Bulk modulus and Young's modulus of crystals that contain magnesium

For 15 crystals that contain magnesium, the table gives the bulk modulus and Young's modulus that rigid-ion Morse calculations in LAMMPS yield. We take the mean atomic mass from the chemical formula. No calculation is needed for it.

<table>
<tr><th>crystal</th><th>structure</th><th>bulk modulus (GPa)</th><th>mean atomic mass (u)</th><th>Young's modulus (GPa)</th></tr>
<tr><td>MgO</td><td>P6_3/mmc</td><td>134.4</td><td>20</td><td>111.0</td></tr>
<tr><td>Li4MgZnSiGeO8</td><td>Pm</td><td>113.0</td><td>22</td><td>105.0</td></tr>
<tr><td>Mg4CoO5</td><td>Immm</td><td>167.0</td><td>24</td><td>249.8</td></tr>
<tr><td>Mg3MnO4</td><td>C2/m</td><td>156.5</td><td>24</td><td>233.5</td></tr>
<tr><td>Mg4ZnO5</td><td>I4/m</td><td>172.3</td><td>24</td><td>258.1</td></tr>
<tr><td>Mg2ZnSiO5</td><td>Cmme</td><td>149.6</td><td>25</td><td>187.5</td></tr>
<tr><td>MgSc3ZnAlO8</td><td>R3m</td><td>173.6</td><td>27</td><td>197.9</td></tr>
<tr><td>Mg3ZnCoO5</td><td>Imm2</td><td>170.7</td><td>28</td><td>255.2</td></tr>
<tr><td>Mg4Zn3O7</td><td>C2/m</td><td>176.8</td><td>29</td><td>264.3</td></tr>
<tr><td>MgZnO2</td><td>Pmm2</td><td>135.6</td><td>30</td><td>93.7</td></tr>
<tr><td>MgZnO2</td><td>I-42d</td><td>135.6</td><td>30</td><td>93.6</td></tr>
<tr><td>Mg2Zn3O5</td><td>Imm2</td><td>138.7</td><td>32</td><td>95.9</td></tr>
<tr><td>MgCo4O5</td><td>R3m</td><td>119.1</td><td>34</td><td>88.8</td></tr>
<tr><td>MgZn3O4</td><td>P-43m</td><td>143.4</td><td>36</td><td>99.2</td></tr>
<tr><td>MgZn3O4</td><td>P4/mmm</td><td>184.1</td><td>36</td><td>275.1</td></tr>
</table>

The Young's modulus and the bulk modulus tend to rise together: a higher Young's modulus usually comes with a higher bulk modulus. Li4MgZnSiGeO8 runs against this tendency: its Young's modulus is higher than that of MgZnO2 (I-42d) (105.0 GPa against 93.6 GPa), yet its bulk modulus is lower (113.0 GPa against 135.6 GPa).